Crystals of space group C2 that contain nitrogen and their shear modulus, mean nearest-neighbour distance and density

The shear modulus, mean nearest-neighbour distance and density in this table came from MACE-MPA-0 calculations run in MACE, one for each of the 16 crystals of space group C2 that contain nitrogen.

\begin{tabular}{lrrr}
\hline
crystal & shear modulus (GPa) & mean nearest-neighbour distance (Å) & density (g/cm³) \\
\hline
Ga5Sb2AsN2 & 25 & 2.1870 & 5.757 \\
YSc3AlGaN6 & 54 & 2.1251 & 4.914 \\
Hf3Si3N8 & 56 & 1.8039 & 7.354 \\
Zr3Si3N8 & 58 & 1.8128 & 4.582 \\
YAl4GaN6 & 87 & 2.0201 & 4.949 \\
YSc2Al2GaN6 & 91 & 2.0972 & 4.928 \\
ZrHfTi2Cr2N6 & 95 & 2.0905 & 7.579 \\
HfTi5C2N2 & 102 & 2.1147 & 6.461 \\
Ti5NbC2N2 & 107 & 2.0985 & 5.426 \\
Si3Ge3N8 & 117 & 1.7757 & 4.582 \\
ZrHfTi4N6 & 132 & 2.1402 & 7.206 \\
HfTi4RuC2N4 & 143 & 2.0795 & 7.642 \\
TaNb3N4 & 156 & 2.2238 & 9.756 \\
TaNbN2 & 174 & 2.2176 & 11.483 \\
ZrHf2CN2 & 176 & 2.2611 & 11.223 \\
Zr2Hf4C5N & 201 & 2.3117 & 10.677 \\
\hline
\end{tabular}

There was a rough trend: a higher density tended to come with a higher shear modulus. Take Hf3Si3N8 and Si3Ge3N8. Hf3Si3N8 had a higher density (7.354 g/cm³ vs. 4.582 g/cm³) but a lower shear modulus (56 GPa vs. 117 GPa), which went against the trend. When we split the table, the 4 crystals that contain gallium averaged a shear modulus of 64 GPa and the rest one of 126 GPa.